Below are the bulk modulus, density, shear modulus and formation energy of 11 crystals of space group P2/m that contain palladium. All values were calculated at the PET-OMat-S level with UPET 0.3.1.

| crystal | bulk modulus (GPa) | density (g/cm³) | shear modulus (GPa) | formation energy (eV/atom) |
|---|---|---|---|---|
| ZrPdTe2S2 | 34.46 | 5.904 | 19 | -0.60 |
| PdSnTe2S2 | 30.19 | 5.934 | 16 | -0.20 |
| In6CoCu2Pd3 | 88.77 | 8.347 | 37 | -0.25 |
| Fe3Co8Pd | 171.66 | 8.976 | 70 | 0.02 |
| Fe2CoPd | 162.42 | 9.121 | 58 | 0.06 |
| CoNi2Pd | 174.64 | 9.725 | 86 | 0.07 |
| Co2AgPd | 147.09 | 9.921 | 58 | 0.28 |
| Cd2Au3Pd2Si3 | 104.33 | 10.278 | 20 | -0.16 |
| FeNiPd2 | 121.08 | 10.463 | 91 | -0.01 |
| LiPdPt3 | 173.86 | 15.588 | 70 | -0.33 |
| Au3Pd2Pt2Rh | 175.81 | 16.689 | 45 | 0.00 |

The highest density in the table belongs to Au3Pd2Pt2Rh (16.689 g/cm³), and the lowest to ZrPdTe2S2 (5.904 g/cm³). On the whole, the density follows the bulk modulus: where the bulk modulus is higher, the density is usually higher too.

This does not hold for Fe3Co8Pd and Cd2Au3Pd2Si3. Although the bulk modulus of Fe3Co8Pd is higher (171.66 GPa compared with 104.33 GPa), its density is lower (8.976 g/cm³ compared with 10.278 g/cm³). CoNi2Pd and LiPdPt3 have nearly the same bulk modulus (174.64 GPa and 173.86 GPa), but clearly different densities (9.725 g/cm³ and 15.588 g/cm³).